The following table contains the lattice parameter a, Young's modulus and elastic constant C33 of 10 crystals of space group I-42d that contain arsenic. None of the values are measured. They were obtained from calculations with PBEsol in the unnamed plane-wave code.

```
crystal  a (Å)  Young's modulus (GPa)  C33 (GPa)
CdPbAs2  6.173                  50.32      65.75
MgSiAs2  5.932                  70.85      67.60
CdSnAs2  6.103                  62.60      74.46
CdGeAs2  5.943                  74.41      80.13
In2AsP   5.982                  75.68      86.23
CdSiAs2  5.875                  83.85      86.87
AlInAs2  5.875                  83.97      93.12
ZnGeAs2  5.655                 100.67     104.35
Ga2AsP   5.548                 119.32     121.59
AgAsN2   4.996                 122.29     177.16
```

As a rule, though not without exceptions, the crystals whose Young's modulus is higher are those whose lattice parameter a is smaller. The comparison of In2AsP with MgSiAs2 runs against this pattern. Although In2AsP has a higher Young's modulus (75.68 GPa versus 70.85 GPa), its lattice parameter a of 5.982 Å is larger than that of MgSiAs2 (5.932 Å). The largest lattice parameter a in the table belongs to CdPbAs2 (6.173 Å), while AgAsN2 has the smallest (4.996 Å). The lattice parameter a increases steadily along the series CdSiAs2 5.875 Å, CdGeAs2 5.943 Å, CdSnAs2 6.103 Å, CdPbAs2 6.173 Å, in which one element is replaced by the next one down its group. The 4 crystals that contain cadmium have a mean lattice parameter a of 6.024 Å, compared with 5.665 Å for the others.